### A table of density of states near the Fermi level and mean nearest-neighbour distance for films with (10-10) faces

The table below gives the density of states near the Fermi level and mean nearest-neighbour distance for 8 films with (10-10) faces. All numbers come from r2SCAN+D3(BJ) calculations run in the unnamed plane-wave code.

| crystal | crystal structure | film | DOS within 0.2 eV of the Fermi level (states/eV per atom) | mean nearest-neighbour distance (Å) |
|---|---|---|---|---|
| ScCuSi(10-10) | – | 11 Å, Sc at the surface | 0.25 | 2.53 |
| Zn2Al7(10-10) | P-31m | 8.5 Å | 0.30 | 2.69 |
| WMoN2(10-10) | P-3m1 | 7.3 Å | 0.35 | 2.09 |
| Sc2VN3(10-10) | P-3m1 | 10.7 Å | 0.38 | 2.05 |
| HfAl2(10-10) | P6_3/mmc | 9.1 Å | 0.41 | 2.71 |
| MgSc2Cu3Si3(10-10) | – | 11 Å, Mg at the surface | 0.41 | 2.53 |
| LiSc2Cu3Si3(10-10) | – | 11 Å, Li at the surface | 0.45 | 2.51 |
| Sc2CdCu3Si3(10-10) | – | 11 Å, Cd at the surface | 0.45 | 2.53 |

The density of states near the Fermi level does not show a clear connection to the mean nearest-neighbour distance here.